Computed effective hole masses for crystals of four elements

The effective hole masses shown here for 11 crystals of four elements were not measured but calculated, with PW91 as implemented in GPAW 26.7.0. These calculations were performed on structures relaxed in advance with rev-vdW-DF2. The mean atomic mass required no calculation of the crystal and was obtained from the formula alone.

<table>
<tr><th>crystal</th><th>mean atomic mass (u)</th><th>hole mass (mₑ)</th></tr>
<tr><td>GeSnBi4Te8 (C2/m)</td><td>146.3</td><td>0.08</td></tr>
<tr><td>W2Mo2Te7Se (P3m1)</td><td>127.6</td><td>1.35</td></tr>
<tr><td>WMoTe3Se (C2/m)</td><td>123.6</td><td>1.83</td></tr>
<tr><td>WMo3Te6S2 (Pm)</td><td>108.5</td><td>1.82</td></tr>
<tr><td>Sn4TeSe2S (Pm)</td><td>99.1</td><td>0.44</td></tr>
<tr><td>Ge3SnTeSe3 (Pm)</td><td>87.6</td><td>0.35</td></tr>
<tr><td>Ge2Sn2Se3S (Pm)</td><td>81.5</td><td>0.42</td></tr>
<tr><td>AgAuReCl6 (R3)</td><td>78.2</td><td>1.60</td></tr>
<tr><td>WMo3Te2S6 (Pm)</td><td>76.6</td><td>1.01</td></tr>
<tr><td>Ge4TeSe2S (Pm)</td><td>76.0</td><td>0.52</td></tr>
<tr><td>GeSnSeS (Pmc2_1)</td><td>75.6</td><td>0.32</td></tr>
</table>

No clear relation between the effective hole mass and the mean atomic mass was evident in this table. Among the crystals in the table, 5 contain tin. Their mean effective hole mass was 0.32 mₑ, while that of the others was 1.35 mₑ. The calculations themselves did not show that all the crystals were attainable, and some were known only as theoretical structures.